## Crystals that contain tungsten: mean nearest-neighbour distance and minimum direct gap

Below are mean nearest-neighbour distance and minimum direct gap for 11 crystals that contain tungsten. Every value comes from PBEsol calculations done in CP2K.

| crystal | structure | mean nearest-neighbour distance (Å) | minimum direct gap (eV) |
|---|---|---|---|
| BaWSe4 | I4_1/a | 2.50 | 0.9 |
| WSb2S6 | Aea2 | 2.37 | 0.5 |
| Ba2ZnWO6 | Fm-3m | 2.14 | 3.2 |
| SrWO4 | I4_1/a | 1.92 | 4.5 |
| CaWO4 | I4_1/a | 1.90 | 4.1 |
| W3MoO12 | Pmmm | 1.89 | 0.4 |
| W3TeO12 | Pmmm | 1.89 | 1.3 |
| HfWO5 | Pm | 1.88 | 0.8 |
| WSnO5 | I4mm | 1.85 | 2.0 |
| TiWO5 | Pmm2 | 1.81 | 0.6 |
| WMoO6 | Amm2 | 1.79 | 1.2 |

The largest mean nearest-neighbour distance in the table belongs to BaWSe4 (2.50 Å), the smallest mean nearest-neighbour distance to WMoO6 (1.79 Å). Across these crystals, minimum direct gap and mean nearest-neighbour distance do not follow each other in any evident way.